## Worked example: elastic constant C11, elastic constant C13 and Poisson's ratio of crystals that contain chlorine

Here 12 crystals that contain chlorine are set out with their elastic constant C11, elastic constant C13 and Poisson's ratio. None of these figures is measured: each was computed with PET-MAD-S 1.6 in UPET 0.3.1.

\begin{tabular}{lrrrr}
\hline
crystal & structure & C11 (GPa) & C13 (GPa) & Poisson's ratio \\
\hline
Co2NCl & P-4m2 & 205 & 90.5 & 0.38 \\
Zr2Ge2PCl & P4mm & 179 & 71.9 & 0.25 \\
Ag3SCl & R3 & 54 & 33.9 & 0.41 \\
Li4AgCl5 & I4/mmm & 63 & 25.0 & 0.30 \\
Li5AgCl6 & P-3m1 & 61 & 22.5 & 0.27 \\
Ca2SbCl & P3m1 & 46 & 20.0 & 0.39 \\
Ca2BiCl & P3m1 & 37 & 19.6 & 0.41 \\
CsRbCl2 & R-3m & 25 & 12.2 & 0.28 \\
CsGeI2Cl & P4/mmm & 46 & 11.1 & 0.26 \\
CsKClF & P4/mmm & 26 & 7.8 & 0.29 \\
Cs2YAgCl6 & P4/mmm & 62 & 7.2 & 0.28 \\
CsTiTlCl6 & P3m1 & 31 & 3.5 & 0.27 \\
\hline
\end{tabular}

At one end of the range of elastic constants C13 stands Co2NCl, with 90.5 GPa. At the other end is CsTiTlCl6, with 3.5 GPa. As a general tendency, where the elastic constant C11 is higher, the elastic constant C13 is higher too. This does not hold for every pair. Although the elastic constant C11 of Cs2YAgCl6 (62 GPa) is higher than that of Ca2BiCl (37 GPa), the elastic constant C13 of Cs2YAgCl6 is lower: 7.2 GPa against 19.6 GPa. Splitting the table, the mean elastic constant C13 is 8.4 GPa for the 5 crystals that contain caesium and 40.5 GPa for the remaining ones.